**Calculated density and elastic constant C12 for crystals that contain platinum**

We ran r2SCAN calculations in GPAW 26.7.0 on 11 crystals that contain platinum, and what you see in the table are the resulting density and elastic constant C12. You get the mean atomic mass straight from the formula, so it isn't a calculated result.

```
crystal      structure  density (g/cm³)  C12 (GPa)  mean atomic mass (u)
K2PtCl6          Fm-3m              3.5         14                    54
Rb2PtCl6         Fm-3m              3.9         12                    64
Cs2PtCl6         Fm-3m              4.1          9                    75
Li2InPt          F-43m              8.4         72                    81
LiGa2Pt        Heusler              9.9        109                    85
PtP2              Pa-3              9.1         71                    86
LiCdPtSn         F-43m             10.2         89                   108
PtS           P4_2/mmc             10.1         57                   114
PtS          rock salt             11.9        107                   114
HfPtSi    half-Heusler             11.9        136                   134
PtSe         rock salt             12.6         73                   137
```

For elastic constant C12, the two ends are HfPtSi at 136 GPa and Cs2PtCl6 at 9 GPa. A crystal with a higher density here usually also has a higher elastic constant C12, though it isn't a strict rule. Against the trend, PtSe has a higher density than LiGa2Pt, 12.6 g/cm³ against 9.9 g/cm³, and an elastic constant C12 that is lower, 73 GPa against 109 GPa. Look at K2PtCl6 14 GPa, Rb2PtCl6 12 GPa, Cs2PtCl6 9 GPa. Going down the group, the elastic constant C12 falls every time. Averaged over the 3 crystals that contain chlorine, the elastic constant C12 is 12 GPa, while the others come to 89 GPa.